The table below lists the mean nearest-neighbour distance, band gap and effective hole mass of 11 single layers that contain chlorine, calculated with PBEsol in the unnamed code.

```json
[
  {"crystal": "Pb3ICl5", "mean nearest-neighbour distance (Å)": 2.9233, "band gap (eV)": 2.833, "hole mass (mₑ)": 2.07},
  {"crystal": "LiNbCl6", "mean nearest-neighbour distance (Å)": 2.3637, "band gap (eV)": 2.215, "hole mass (mₑ)": 2.00},
  {"crystal": "Sn3ICl5", "mean nearest-neighbour distance (Å)": 2.8694, "band gap (eV)": 2.214, "hole mass (mₑ)": 1.77},
  {"crystal": "RbNbCl6", "mean nearest-neighbour distance (Å)": 2.4911, "band gap (eV)": 2.159, "hole mass (mₑ)": 1.21},
  {"crystal": "Zr4IN4Cl3", "mean nearest-neighbour distance (Å)": 2.3169, "band gap (eV)": 1.763, "hole mass (mₑ)": 0.44},
  {"crystal": "Zr8IBrN8Cl6", "mean nearest-neighbour distance (Å)": 2.3074, "band gap (eV)": 1.772, "hole mass (mₑ)": 0.44},
  {"crystal": "Zr4BrN4Cl3", "mean nearest-neighbour distance (Å)": 2.2985, "band gap (eV)": 1.781, "hole mass (mₑ)": 0.43},
  {"crystal": "Sn2PNCl2", "mean nearest-neighbour distance (Å)": 2.2298, "band gap (eV)": 0.622, "hole mass (mₑ)": 0.25},
  {"crystal": "Sn2AsPCl2", "mean nearest-neighbour distance (Å)": 2.4047, "band gap (eV)": 1.524, "hole mass (mₑ)": 0.21},
  {"crystal": "Sn2SbPCl2", "mean nearest-neighbour distance (Å)": 2.4348, "band gap (eV)": 0.789, "hole mass (mₑ)": 0.15},
  {"crystal": "Sn2BiPCl2", "mean nearest-neighbour distance (Å)": 2.4467, "band gap (eV)": 0.378, "hole mass (mₑ)": 0.11}
]
```

Among the crystals in the table, Pb3ICl5 has the largest effective hole mass, at 2.07 mₑ, and Sn2BiPCl2 has the smallest effective hole mass, at 0.11 mₑ. For most pairs of crystals in the table, the one with the larger band gap also has the larger effective hole mass.

Zr4BrN4Cl3 and Zr4IN4Cl3 go against this tendency. Zr4BrN4Cl3 has the larger band gap of the two (1.781 eV against 1.763 eV). Yet its effective hole mass is smaller: 0.43 mₑ against 0.44 mₑ. The mean effective hole mass is 0.18 mₑ for the 4 entries that contain phosphorus and 1.19 mₑ for all other entries.